### Calculated maximum gap near the Fermi level, maximum atomic spin moment and defect formation energy of indium vacancies

For 12 indium vacancies, I calculated the maximum gap near the Fermi level, maximum atomic spin moment and defect formation energy with PBEsol as implemented in VASP. The results are collected in the following table.

```
crystal     crystal structure                                                                 defect  max. gap near the Fermi level (eV)  max. spin moment of an atom (μB)  defect formation energy (eV)
InBO3                    R-3c                                           In vacancy, cell of 39 atoms                                 2.9                              0.25                           9.6
TaInO4                   P2/c                                           In vacancy, cell of 23 atoms                                 3.0                              0.56                           9.5
In2O3                    Ia-3                             In vacancy (site 1 of 2), cell of 39 atoms                                 1.1                              0.25                           9.2
CsInO2               P6_3/mmc                                           In vacancy, cell of 31 atoms                                 2.1                              0.39                           8.2
Al2GaInO6                  R3                                           In vacancy, cell of 39 atoms                                 3.0                              0.40                           8.0
AlInO3                    R32                                           In vacancy, cell of 39 atoms                                 2.3                              0.37                           7.3
ScInN2                   P3m1                                           In vacancy, cell of 35 atoms                                 1.0                              0.43                           6.7
InCuO2               P6_3/mmc                                           In vacancy, cell of 31 atoms                                 0.2                              0.23                           6.1
InAlN2                     Cm  In vacancy, +1% biaxial strain in the (10-10) plane, cell of 31 atoms                                 0.5                              0.43                           6.0
AlGaInN3                 Imm2                                           In vacancy, cell of 29 atoms                                 0.8                              0.44                           5.8
AlInCu2O4               P-3m1                                           In vacancy, cell of 31 atoms                                 1.2                              0.22                           5.2
Sc2Al2InN5               R-3m                                           In vacancy, cell of 39 atoms                                 0.8                              0.10                           4.2
```

Looking at the maximum gaps near the Fermi level and defect formation energies together, a larger maximum gap near the Fermi level is mostly accompanied by a higher defect formation energy. For the In vacancy in AlInO3 and the In vacancy in In2O3, the trend is reversed: the In vacancy in AlInO3 has the larger maximum gap near the Fermi level of the two (2.3 eV and 1.1 eV), but the defect formation energy of the In vacancy in AlInO3 (7.3 eV) is lower than that of the In vacancy in In2O3 (9.2 eV). I also find the tendency broken for the In vacancy in AlInCu2O4 and the In vacancy in InCuO2. Here the In vacancy in AlInCu2O4 has a maximum gap near the Fermi level of 1.2 eV and the In vacancy in InCuO2 one of 0.2 eV, so the maximum gap near the Fermi level of the In vacancy in AlInCu2O4 is larger, but the defect formation energy of the In vacancy in AlInCu2O4 is lower, at 5.2 eV against 6.1 eV.